**Computed longitudinal speed of sound, transverse speed of sound, elastic constant C12 and volume per atom for a set of crystals that contain titanium**

Listed below are 9 crystals that contain titanium with their longitudinal speed of sound, transverse speed of sound, elastic constant C12 and volume per atom, calculated in UPET at the PET-OMat-S level.

| crystal | longitudinal speed of sound (km/s) | transverse speed of sound (km/s) | C12 (GPa) | volume per atom (Å³) |
|---|---|---|---|---|
| TiTaW2 (P4/mmm) | 4.1 | 1.58 | 179.3 | 16.595 |
| Ti2TaW5 (I4/mmm) | 4.3 | 1.79 | 183.5 | 16.311 |
| Ti3TaNb4Ru8 (P4mm) | 5.6 | 2.76 | 142.0 | 15.530 |
| Ti4Ir7Ge6 (Im-3m) | 5.0 | 2.62 | 130.3 | 15.474 |
| Ti2Ni3S2 (R-3m) | 5.8 | 2.93 | 86.9 | 13.548 |
| Ti3Ta5C4 (P3m1) | 4.6 | 1.47 | 239.4 | 13.510 |
| Ti4CrFe2Ni (R3m) | 6.3 | 3.20 | 121.4 | 13.201 |
| Ti2SiN (R-3m) | 6.9 | 2.97 | 119.0 | 12.649 |
| TiFe2BiO6 (R3) | 5.5 | 2.43 | 130.9 | 12.154 |

The longitudinal speed of sound and the volume per atom tend to move in opposite directions: where the longitudinal speed of sound is higher, the volume per atom is mostly smaller. The tendency does not hold for Ti3TaNb4Ru8 compared with Ti3Ta5C4. Although the longitudinal speed of sound of Ti3TaNb4Ru8 is higher, at 5.6 km/s against 4.6 km/s, its volume per atom of 15.530 Å³ is larger than the 13.510 Å³ of Ti3Ta5C4. For the 4 crystals that contain tantalum, the mean volume per atom is 15.486 Å³. The remaining entries average 13.405 Å³.